### Mean nearest-neighbour distance and band gap of sheets that contain selenium

The following table holds calculated values. It gives the mean nearest-neighbour distance and band gap for 12 sheets that contain selenium. The calculations used PBE+D3(BJ) in VASP.

\begin{tabular}{lrrr}
\hline
crystal & form & mean nearest-neighbour distance (Å) & band gap (eV) \\
\hline
ZnSe & 4 layers & 2.52 & 1.7 \\
WTeSe & parallel, Te over a hollow & 2.61 & 0.9 \\
PtSe2 & turned 180°, Se over Se & 2.52 & 0.9 \\
YInSe2S & 3 layers & 2.70 & 0.2 \\
HgSnTeSe & single layer & 2.79 & 0.1 \\
TaSe2 & 4 layers & 2.60 & 0.0 \\
HfPtTeSe3 & single layer & 2.59 & 0.0 \\
MnAlGaSe4 & single layer & 2.44 & 0.0 \\
ZrSnSe2S2 & single layer & 2.62 & 0.0 \\
ScSbTeSe2 & 3 layers & 2.80 & 0.0 \\
ZrTiTeSe3 & single layer & 2.62 & 0.0 \\
NiPtSe2 & turned 180°, Se over Pt & 2.37 & 0.0 \\
\hline
\end{tabular}

Sorting these crystals by band gap gives no clear pattern in the mean nearest-neighbour distance. The largest mean nearest-neighbour distance belongs to ScSbTeSe2. The smallest mean nearest-neighbour distance belongs to NiPtSe2.